Crystals of space group Pc: calculated density and lattice parameter a

The values in the table were obtained from r2SCAN+D3(BJ) calculations in VASP and cover the density and lattice parameter a of 6 crystals of space group Pc.

```
crystal  density (g/cm³)  a (Å)
Sn2Se3S              5.5  6.168
As4SeO               5.4  6.205
As4SeS               5.2  6.389
SnSeS                4.3  6.289
GeSeS                3.9  6.250
GaSeBr7              3.9  6.547
```

A higher density tended to go with a smaller lattice parameter a in this set. As4SeS did not follow this tendency. Its density was higher than that of GeSeS (5.2 g/cm³ against 3.9 g/cm³), yet its lattice parameter a was larger, at 6.389 Å against 6.250 Å.